Using CP2K at the PBE+D3(BJ) level, we obtained the densities of states near the Fermi level of 10 crystals that contain silicon, as listed below. Each structure had been relaxed with PBEsol before the present calculations. Only the mean atomic mass is derived from the formula, not from the calculations.

```json
[
  {"crystal": "BaSi2", "structure": "P6/mmm", "DOS within 0.2 eV of the Fermi level (states/eV per atom)": 0.51, "mean atomic mass (u)": 64.50},
  {"crystal": "ZnSiP2", "structure": "P3m1", "DOS within 0.2 eV of the Fermi level (states/eV per atom)": 0.23, "mean atomic mass (u)": 38.85},
  {"crystal": "Si2GeC", "structure": "P3m1", "DOS within 0.2 eV of the Fermi level (states/eV per atom)": 0.19, "mean atomic mass (u)": 35.20},
  {"crystal": "Si2GeC", "structure": "Pmn2_1", "DOS within 0.2 eV of the Fermi level (states/eV per atom)": 0.17, "mean atomic mass (u)": 35.20},
  {"crystal": "SiC", "structure": "rock salt", "DOS within 0.2 eV of the Fermi level (states/eV per atom)": 0.15, "mean atomic mass (u)": 20.05},
  {"crystal": "Si4Ge2SnC3", "structure": "P3m1", "DOS within 0.2 eV of the Fermi level (states/eV per atom)": 0.14, "mean atomic mass (u)": 41.23},
  {"crystal": "Si2Ge2C", "structure": "R3m", "DOS within 0.2 eV of the Fermi level (states/eV per atom)": 0.14, "mean atomic mass (u)": 42.69},
  {"crystal": "NaAlSi", "structure": "P4/nmm", "DOS within 0.2 eV of the Fermi level (states/eV per atom)": 0.13, "mean atomic mass (u)": 26.02},
  {"crystal": "Si2GeSnC2", "structure": "P3m1", "DOS within 0.2 eV of the Fermi level (states/eV per atom)": 0.12, "mean atomic mass (u)": 45.26},
  {"crystal": "Si2Ge3C", "structure": "Imm2", "DOS within 0.2 eV of the Fermi level (states/eV per atom)": 0.09, "mean atomic mass (u)": 47.68}
]
```

The density of states near the Fermi level ranges from 0.09 states/eV per atom for Si2Ge3C to 0.51 states/eV per atom for BaSi2. No clear relation between density of states near the Fermi level and mean atomic mass is apparent in this table. The 7 crystals that contain carbon have a mean density of states near the Fermi level of 0.14 states/eV per atom, compared with 0.29 states/eV per atom for the rest.